# Minimum direct gap and formation energy of crystals that contain gallium

For 6 crystals that contain gallium, the minimum direct gap and formation energy were computed at the PBE level with VASP 6.6.1. The table gives the results.

| crystal | structure | minimum direct gap (eV) | formation energy (eV/atom) |
|---|---|---|---|
| Sr2NbGaO6 | Fm-3m | 3.3 | −2.71 |
| GaAl3N4 | P6_3mc | 3.4 | −1.17 |
| Sc2GaInN4 | P2/m | 1.8 | −0.81 |
| GaCdS2Cl | P2/m | 0.7 | −0.53 |
| Al6GaBP8 | P-42m | 1.4 | −0.50 |
| ScGaInN3 | C2/c | 1.6 | −0.46 |

The table shows a tendency for the formation energy to drop as the minimum direct gap rises. An exception appears between ScGaInN3 (minimum direct gap 1.6 eV, formation energy −0.46 eV/atom) and GaCdS2Cl (minimum direct gap 0.7 eV, formation energy −0.53 eV/atom). The minimum direct gap is larger for ScGaInN3, but its formation energy is higher. No crystal in the table exceeds the formation energy of ScGaInN3, and none falls below that of Sr2NbGaO6.